Listed here are 16 crystals of space group Immm with their Debye temperature and longitudinal speed of sound. These are calculated values, obtained with PBEsol in VASP, not measurements.

```
crystal,elastic Debye temperature (K),longitudinal speed of sound (km/s)
HfTi2N3,698.5,7.8
KNi2Sb2P2,264.8,4.6
Cu2Pt,300.5,4.5
KC,239.5,4.3
ScTi2N3,932.7,10.1
NiCu2,414.2,5.5
GaIn2N3,536.2,6.4
Rb6Te2Se,124.1,2.6
HfSn3O8,502.6,6.5
ZrNb2CN2,655.9,7.9
Sc2AlSi2,587.9,7.8
HfVSn2O8,534.5,6.9
K2TiO3,520.5,6.2
InTe,204.1,3.4
Rb6TeSe2,131.2,2.6
W3GeO8,488.5,6.4
```

Broadly, the Debye temperature follows the longitudinal speed of sound: a higher longitudinal speed of sound mostly goes with a higher Debye temperature. Compare HfSn3O8 with GaIn2N3: the longitudinal speed of sound of HfSn3O8 is higher (6.5 km/s against 6.4 km/s), while its Debye temperature is lower (502.6 K against 536.2 K). This runs against the tendency. The 3 crystals that contain tellurium have a mean longitudinal speed of sound of 2.9 km/s. For the others the mean is 6.5 km/s.